## Computed mean nearest-neighbour distance, formation energy and density of selected crystals of space group P-4m2

Calculations were carried out with VASP 6.6.1 at the PBEsol level for 8 crystals of space group P-4m2. The mean nearest-neighbour distance, formation energy and density obtained are listed below. Unlike the other quantities, the mean atomic mass follows from the composition alone and was not obtained from the calculations.

```json
[
  {"crystal": "Zr2HfVO8", "mean nearest-neighbour distance (Å)": 2.03, "formation energy (eV/atom)": -3.1877, "mean atomic mass (u)": 45, "density (g/cm³)": 7.10},
  {"crystal": "Ce2FeRuSi2", "mean nearest-neighbour distance (Å)": 2.56, "formation energy (eV/atom)": -0.6630, "mean atomic mass (u)": 82, "density (g/cm³)": 7.44},
  {"crystal": "In3AgP2Se2", "mean nearest-neighbour distance (Å)": 2.57, "formation energy (eV/atom)": -0.2825, "mean atomic mass (u)": 84, "density (g/cm³)": 5.30},
  {"crystal": "Fe3Co2Pt7", "mean nearest-neighbour distance (Å)": 2.64, "formation energy (eV/atom)": -0.1679, "mean atomic mass (u)": 138, "density (g/cm³)": 16.84},
  {"crystal": "GaIn5N6", "mean nearest-neighbour distance (Å)": 2.11, "formation energy (eV/atom)": -0.0939, "mean atomic mass (u)": 61, "density (g/cm³)": 6.82},
  {"crystal": "Au2PdSn2Sb", "mean nearest-neighbour distance (Å)": 2.80, "formation energy (eV/atom)": -0.0668, "mean atomic mass (u)": 143, "density (g/cm³)": 10.49},
  {"crystal": "NiAg4AuSn2", "mean nearest-neighbour distance (Å)": 2.83, "formation energy (eV/atom)": -0.0276, "mean atomic mass (u)": 116, "density (g/cm³)": 11.12},
  {"crystal": "Ni2SbBr", "mean nearest-neighbour distance (Å)": 2.42, "formation energy (eV/atom)": 0.0582, "mean atomic mass (u)": 80, "density (g/cm³)": 6.68}
]
```

The extremes of the mean nearest-neighbour distance are given by NiAg4AuSn2 with 2.83 Å at the upper end and by Zr2HfVO8 with 2.03 Å at the lower end. Where the mean atomic mass is higher, the mean nearest-neighbour distance is mostly larger too. Fe3Co2Pt7 goes against this: its mean atomic mass is higher than that of NiAg4AuSn2 (138 u against 116 u), yet its mean nearest-neighbour distance is smaller (2.64 Å against 2.83 Å).